Calculated maximum shift of a host atom, outward shift of the neighbours and defect formation energy of chlorine vacancies in crystals that contain chlorine

Using SevenNet with SevenNet-l3i5, I obtained the maximum shift of a host atom, outward shift of the neighbours and defect formation energy of 13 chlorine vacancies in crystals that contain chlorine, listed in the table below.

| crystal | crystal structure | defect | max. shift of a host atom (Å) | mean outward shift of neighbours (Å) | defect formation energy (eV) |
|---|---|---|---|---|---|
| Cs4TiGeCl12 | R-3m | Cl vacancy (next to 1 Ti), cell of 35 atoms | 0.339 | 0.3 | 1.51 |
| AlCl3 | R-3c | Cl vacancy, cell of 31 atoms | 0.276 | 0.3 | 1.93 |
| Na3I2Cl | P-3m1 | Cl vacancy, cell of 23 atoms | 0.235 | 0.2 | 2.83 |
| CsMgCl3 | P6_3/mmc | Cl vacancy, cell of 29 atoms | 0.272 | 0.2 | 2.49 |
| Na6BrCl5 | C2/m | Cl vacancy (site 1 of 3), cell of 35 atoms | 0.224 | 0.2 | 2.34 |
| Li6BrCl5 | P2/m | Cl vacancy (site 2 of 3), cell of 23 atoms | 0.172 | 0.2 | 3.31 |
| K2NaCl3 | P-3m1 | Cl vacancy (next to 3 K and 3 Na), −1.2% biaxial strain in the (0001) plane, cell of 23 atoms | 0.203 | 0.2 | 2.62 |
| LiCl | Immm | Cl vacancy, +1.6% biaxial strain in the (110) plane, cell of 31 atoms | 0.159 | 0.2 | 2.90 |
| TlCl | rock salt | Cl vacancy, cell of 31 atoms | 0.121 | 0.1 | 2.23 |
| YH2Cl | P6/mmm | Cl vacancy, cell of 31 atoms | 0.112 | 0.1 | 3.51 |
| Cs2Tl2Cl3F3 | R3m | Cl vacancy, cell of 29 atoms | 0.892 | 0.0 | 1.12 |
| BaClF | P4/nmm | Cl vacancy, cell of 23 atoms | 0.060 | 0.0 | 3.26 |
| LaTeCl | Pnma | Cl vacancy, cell of 23 atoms | 0.266 | 0.0 | 2.79 |

The smallest maximum shift of a host atom in this set is that of the Cl vacancy in BaClF (0.060 Å), and the largest is that of the Cl vacancy in Cs2Tl2Cl3F3 (0.892 Å). Looking at the maximum shifts of a host atom and defect formation energies together, a larger maximum shift of a host atom is mostly accompanied by a lower defect formation energy. This does not hold for the Cl vacancy in Na3I2Cl and the Cl vacancy in TlCl. Although the maximum shift of a host atom of the Cl vacancy in Na3I2Cl is larger (0.235 Å compared with 0.121 Å), its defect formation energy of 2.83 eV is higher than the 2.23 eV of the Cl vacancy in TlCl. Of the crystals in the table, 3 contain caesium. Their mean maximum shift of a host atom is 0.501 Å, while that of the others is 0.183 Å.